## Elemental crystals and their volume per atom and density

The volume per atom and density shown here for 8 elemental crystals were obtained by calculation, with PBE as the method and the unnamed code as the program.

```
crystal,structure,volume per atom (Å³),density (g/cm³)
P,P2_1/c,21.29,2.42
Sb,P4_332,33.39,6.05
V,Fmmm,13.90,6.09
I,I4/mmm,43.41,4.85
Zn,Pm-3m,18.18,5.97
As,fcc,19.33,6.44
Bi,P2/m,34.96,9.93
La,P6/mmm,37.19,6.20
```

We see no systematic link between the volume per atom and the density among these crystals. Mean atomic mass divided by volume per atom gives the density. Expressed in u and Å³, this quotient must be multiplied by 1.6605 to give g/cm³. Of all the crystals listed, I has the largest volume per atom (43.41 Å³) and V the smallest (13.90 Å³).

Volumes calculated with PBE tend to be slightly larger than measured ones, which makes the densities slightly too low.